**Crystals that contain oxygen: Debye temperature, minimum direct gap and bulk modulus**

Each row of the table is one of 11 crystals that contain oxygen. The columns hold Debye temperature, minimum direct gap and bulk modulus. These were obtained from calculations with PBE in VASP 6.6.1.

```
crystal            structure  elastic Debye temperature (K)  minimum direct gap (eV)  bulk modulus (GPa)
YBiO4               I4_1/amd                          253.5                     0.82               107.3
GaBiO3              P6_3/mmc                          332.2                     1.78               141.0
ScAlBi2O6              P-6m2                          356.0                     1.63               143.8
LaGa2BiO6                 R3                          410.0                     3.18               127.2
Ba2MgTeO6              Fm-3m                          461.1                     1.82               112.5
SiO2                  C222_1                          487.1                     5.54                17.8
K2TaBiO6               Fm-3m                          514.5                     0.32               133.1
ZrHfTiSiO8             I-4m2                          534.1                     3.66               200.1
Mg4SiSnO8              F-43m                          654.5                     3.04               149.8
Li2TaPO6                 R-3                          728.5                     3.85               185.0
CaSiO3      cubic perovskite                          942.0                     4.50               215.0
```

The highest Debye temperature in the table is that of CaSiO3, 942.0 K. The lowest is that of YBiO4, 253.5 K. In this table, a higher bulk modulus tends to go with a higher Debye temperature. The tendency has exceptions. The tendency does not hold for every pair. For GaBiO3, the bulk modulus is higher than for SiO2 (141.0 GPa and 17.8 GPa), but the Debye temperature is lower (332.2 K and 487.1 K).

The results say nothing about whether every crystal can be made. Some of these crystals exist only on paper.